Computed outward shift of the neighbours, maximum shift of a host atom and density of states near the Fermi level of selected point defects in crystals that contain phosphorus

Using PBEsol in VASP, I worked out the outward shift of the neighbours, maximum shift of a host atom and density of states near the Fermi level for 10 point defects in crystals that contain phosphorus, and these calculated values make up the table below.

```
crystal	crystal structure	defect	mean outward shift of neighbours (Å)	max. shift of a host atom (Å)	DOS within 0.4 eV of the Fermi level (states/eV per atom)
Ga2SbP	P3m1	P vacancy, cell of 35 atoms	-0.557	2.203	0.16
AlB3Sb2P2	Cmm2	Al vacancy, cell of 31 atoms	-0.266	0.377	0.17
Al2Ga2PN3	P3m1	P vacancy, cell of 31 atoms	-0.151	0.335	0.11
Li2Fe2AsP	P4mm	Li-on-P antisite, cell of 24 atoms	-0.099	0.395	0.53
Hf2Si2PI	P4mm	Hf vacancy (next to 4 I and 4 Si), cell of 23 atoms	-0.046	0.169	0.32
Ga3BSbP3	P3m1	P-on-Ga antisite (site 2 of 3), cell of 32 atoms	-0.042	0.170	0.23
WP	WC type	P vacancy, cell of 35 atoms	-0.013	0.060	0.46
Rh2P	antifluorite	P vacancy, cell of 23 atoms	0.007	0.120	0.56
CaYPS	Pmmm	Y vacancy, −1.6% biaxial strain in the (100) plane, cell of 31 atoms	0.075	0.097	0.22
Mg4PbAs2P2	P4/mmm	Pb vacancy, cell of 35 atoms	0.132	0.293	0.52
```

The outward shift of the neighbours ranges from -0.557 Å for the P vacancy in Ga2SbP up to 0.132 Å for the Pb vacancy in Mg4PbAs2P2. There is a general tendency for the outward shift of the neighbours to be smaller where the maximum shift of a host atom is larger. One exception concerns the Pb vacancy in Mg4PbAs2P2 and the P vacancy in WP. The maximum shift of a host atom is larger for the Pb vacancy in Mg4PbAs2P2 (0.293 Å) than for the P vacancy in WP (0.060 Å), while the outward shift of the neighbours of the Pb vacancy in Mg4PbAs2P2, at 0.132 Å, is larger than that of the P vacancy in WP, at -0.013 Å. Averaged over the 3 crystals that contain antimony, the outward shift of the neighbours is -0.288 Å, compared with -0.014 Å for the rest.